**Outward shift of the neighbours and maximum shift of a host atom of point defects in crystals that contain arsenic**

The table below lists the outward shift of the neighbours and maximum shift of a host atom of 11 point defects in crystals that contain arsenic, calculated with PBEsol in GPAW.

```
crystal,crystal structure,defect,mean outward shift of neighbours (Å),max. shift of a host atom (Å)
In5As2P3,Cm,"P vacancy (site 1 of 3), cell of 29 atoms",-0.21,0.78
AlGa4As5,R3m,"As vacancy (site 4 of 5), cell of 29 atoms",-0.28,0.63
Ga6SbAs5,P3m1,"As vacancy (site 5 of 5), cell of 35 atoms",-0.38,0.41
Al3As2P,P3m1,"As vacancy (site 1 of 2), cell of 53 atoms",-0.28,0.33
Al3AsP2,P3m1,"As vacancy, cell of 23 atoms",-0.22,0.31
GaAlAs2,Cm,"Al vacancy (site 1 of 3), cell of 23 atoms",-0.19,0.27
Ga2SbAs,P-4m2,"Ga-on-Sb antisite, +2.4% biaxial strain in the (001) plane, cell of 32 atoms",-0.14,0.15
FeAsCl,Pmn2_1,"Cl vacancy, cell of 23 atoms",0.09,0.14
Ga3SbAs2,Cm,"Sb-on-As antisite (site 1 of 4), cell of 36 atoms",0.12,0.14
AlGa2As3,P3m1,"Al-on-As antisite (next to 4 Ga), cell of 24 atoms",0.04,0.07
GaAs,zinc blende,"Ga-on-As antisite, cell of 32 atoms",-0.01,0.01
```

Of all entries, the Sb-on-As antisite in Ga3SbAs2 has the largest outward shift of the neighbours (0.12 Å), while the As vacancy in Ga6SbAs5 has the smallest (-0.38 Å). In most cases, the crystal with the larger maximum shift of a host atom has the smaller outward shift of the neighbours. An example that does not fit is the P vacancy in In5As2P3, whose maximum shift of a host atom (0.78 Å) is larger than that of the As vacancy in Al3As2P (0.33 Å), although its outward shift of the neighbours (-0.21 Å) is larger than that of the As vacancy in Al3As2P (-0.28 Å).